**Films with (11-20) faces that contain arsenic: calculated work function and density of states near the Fermi level**

We computed the work function and density of states near the Fermi level of 9 films with (11-20) faces that contain arsenic with r2SCAN in VASP 6.6.1. The values are listed below. The geometries entering these calculations come from a prior relaxation with PBEsol.

| crystal | crystal structure | film | work function (eV) | DOS within 0.2 eV of the Fermi level (states/eV per atom) |
|---|---|---|---|---|
| Co2AsI(11-20) | P-6m2 | 10.8 Å | 4.61 | 0.838 |
| Hf2AsP(11-20) | P6_3/mmc | 9.2 Å | 3.91 | 0.420 |
| ZrAs(11-20) | P6_3/mmc | 7.6 Å | 4.02 | 0.540 |
| CoNiAs2(11-20) | – | 7 Å, Co at the surface | 5.15 | 0.527 |
| SrMn2As2(11-20) | P-3m1 | 4.0 Å | 3.18 | 0.376 |
| ZnGeAs2(11-20) | R3m | 6.0 Å | 5.31 | 0.361 |
| Ba2PdPtAs2(11-20) | – | 9 Å, Pt at the surface | 3.38 | 0.796 |
| HfAs(11-20) | P6_3/mmc | 9.4 Å | 3.93 | 0.501 |
| BaPdAs(11-20) | – | 9 Å, Pd at the surface | 3.27 | 0.696 |

The density of states near the Fermi level ranges from 0.361 states/eV per atom for ZnGeAs2(11-20) to 0.838 states/eV per atom for Co2AsI(11-20). No clear trend links the work function to the density of states near the Fermi level in this table.